A comparison of elastic constant C11, elastic constant C44 and Young's modulus among crystals that contain niobium

For 11 crystals that contain niobium, the elastic constant C11, elastic constant C44 and Young's modulus were calculated with MACE-MPA-0 using MACE, and the results are collected in the following table.

| crystal | C11 (GPa) | C44 (GPa) | Young's modulus (GPa) |
|---|---|---|---|
| NbN (I4_1md) | 646.17 | 157.8 | 421.18 |
| Ti3NbC4 (R-3m) | 530.47 | 220.1 | 478.63 |
| NbVC2 (P4/mmm) | 521.81 | 142.6 | 442.68 |
| NbCr2WN2 (P4/nmm) | 446.58 | 74.4 | 267.11 |
| Nb3AlC2 (P6_3/mmc) | 364.95 | 127.6 | 297.50 |
| Nb8Al2C3N3 (P-3m1) | 337.76 | 115.0 | 252.13 |
| NbP (WC type) | 304.05 | 146.8 | 290.57 |
| Nb4AlCdC2 (P-6m2) | 242.27 | 71.1 | 183.77 |
| NaNbO3 (R-3) | 169.27 | 23.2 | 90.95 |
| Na2NbBiO6 (R3) | 153.95 | 22.7 | 82.13 |
| La2NbCoS6 (P4/mmm) | 124.91 | 15.3 | 65.99 |

Of the crystals listed, Ti3NbC4 has the highest Young's modulus (478.63 GPa), while the lowest Young's modulus belongs to La2NbCoS6 (65.99 GPa). On the whole, the Young's modulus follows the elastic constant C44, with crystals of higher elastic constant C44 mostly showing a higher Young's modulus. Comparing NbN with NbVC2 shows a departure from the tendency: NbN has the higher elastic constant C44 (157.8 GPa versus 142.6 GPa) but the lower Young's modulus (421.18 GPa versus 442.68 GPa). Separating the table into the 5 crystals that contain carbon and the rest gives mean values of the Young's modulus of 330.94 GPa and 202.99 GPa respectively.